Mean nearest-neighbour distance and density of crystals of three elements

This report covers 10 crystals of three elements. Their mean nearest-neighbour distance and density were obtained from PET-MAD-S 1.6 calculations carried out with UPET. We list the mean atomic mass as well, but it is fixed by the formula and not computed in these runs.

| crystal | mean nearest-neighbour distance (Å) | mean atomic mass (u) | density (g/cm³) |
|---|---|---|---|
| PtIrMo6 (P-4m2) | 2.550 | 120.4 | 12.977 |
| TaRuN2 (P-6) | 2.033 | 77.5 | 11.701 |
| BaRh2Ge2 (I4/mmm) | 2.639 | 97.7 | 7.486 |
| Ba2PdO3 (Immm) | 2.257 | 71.5 | 6.786 |
| GaInTe3 (R32) | 2.833 | 113.5 | 6.221 |
| Ti2SeS (Imm2) | 2.525 | 51.7 | 5.364 |
| GaBAs2 (R3m) | 2.176 | 57.6 | 5.311 |
| Y3AlN4 (I4/mmm) | 2.198 | 43.7 | 5.293 |
| RbZnH3 (cubic perovskite) | 2.124 | 30.8 | 4.232 |
| BeSnP2 (I-42d) | 2.280 | 47.4 | 3.947 |

In the density column the two ends are PtIrMo6 and BeSnP2: PtIrMo6 has the highest density with 12.977 g/cm³, and BeSnP2 the lowest density with 3.947 g/cm³. The density and the mean atomic mass broadly move together here. Where the density is higher, the mean atomic mass is mostly higher too. Compare TaRuN2 with GaInTe3. Although TaRuN2 has a higher density (11.701 g/cm³ versus 6.221 g/cm³), its mean atomic mass is lower (77.5 u versus 113.5 u). GaInTe3 loses on density because its atoms take up more room, 30.289 Å³ per atom compared with 11.000 Å³ for TaRuN2. Their greater mass does not make up for that.